For this exercise I calculated the densities of states near the Fermi level of 11 crystals of two elements with r2SCAN, running VASP, and collected the results in the table below. All calculations start from structures relaxed with another method, PBEsol. Unlike the other columns, the mean atomic mass needs no calculation beyond the formula.

```
crystal    structure  DOS within 0.2 eV of the Fermi level (states/eV per atom)  mean atomic mass (u)
ZnAl3     Cu3Au type                                                        0.3                    37
GdAs       rock salt                                                        0.1                   116
AlCu          P4/mmm                                                        0.3                    45
Co5Pd3            Pm                                                        0.7                    77
BaGe            Cmcm                                                        0.2                   105
SiC        NiAs type                                                        0.1                    20
WN             P-62m                                                        0.8                    99
CaO3            Pmm2                                                        0.2                    22
Co4Ni           Immm                                                        0.9                    59
NaZn2    cubic Laves                                                        0.3                    51
PdO2          rutile                                                        0.6                    46
```

Density of states near the Fermi level does not follow mean atomic mass here in any way I can make out.